For 20 calcium-doped crystals, the distance to the site's neighbours, change in volume per atom and substitution energy were calculated with PBEsol using VASP, and the results are given below.

```
crystal     crystal structure                      defect  mean distance to neighbours (Å)  change in volume (%)  substitution energy (eV)
Y2ScGaN4                 R-3m  Ca-doped, cell of 32 atoms                           2.4105                  -0.1                      2.38
SrHfC3N6                   R3  Ca-doped, cell of 44 atoms                           2.4870                  -1.4                      0.10
BaO2                   I4/mmm  Ca-doped, cell of 24 atoms                           2.6204                  -1.6                      0.27
LaAgPb5                P4/mmm  Ca-doped, cell of 28 atoms                           3.4398                  -0.2                      0.25
LaPd2Sb2               P4/nmm  Ca-doped, cell of 30 atoms                           3.5535                  -0.1                      0.96
NaInF4                   R-3m  Ca-doped, cell of 24 atoms                           2.3208                   0.9                     -1.10
InSb              zinc blende  Ca-doped, cell of 32 atoms                           3.0058                   1.3                     -0.22
LiLaSb2                P4/nmm  Ca-doped, cell of 32 atoms                           3.3898                  -0.7                      1.23
Sr2NiTeO6                I4/m  Ca-doped, cell of 30 atoms                           2.5983                  -1.0                      0.16
Cu2ZnSnS4               I-42m  Ca-doped, cell of 32 atoms                           2.6250                   2.9                     -1.70
InCuSe2                 I-42d  Ca-doped, cell of 32 atoms                           2.7718                   0.9                     -1.66
Ba3SrNb2O9              P-3m1  Ca-doped, cell of 30 atoms                           2.8818                  -1.1                      0.90
YCo4B                  P6/mmm  Ca-doped, cell of 36 atoms                           3.0785                   0.3                      1.34
YNbO4                    P2/c  Ca-doped, cell of 24 atoms                           2.4102                   0.9                      4.09
LaNbO4                   C2/c  Ca-doped, cell of 24 atoms                           2.4635                  -1.5                      3.95
NaMo3Se3               P6_3/m  Ca-doped, cell of 28 atoms                           3.2799                  -2.3                     -0.77
Sr2ZrHfO6                I4/m  Ca-doped, cell of 30 atoms                           2.6688                  -0.9                      0.30
Mg3B2O6                  Pnnm  Ca-doped, cell of 44 atoms                           2.2672                   2.1                     -0.15
SrZrPI                    R3m  Ca-doped, cell of 28 atoms                           2.7529                  -0.8                     -0.04
YC2                    I4/mmm  Ca-doped, cell of 24 atoms                           2.6420                   1.0                      0.88
```

No clear tendency links the substitution energy of these crystals to their change in volume per atom. The defects are neutral, and their energies refer to atoms exchanged with the pure elements.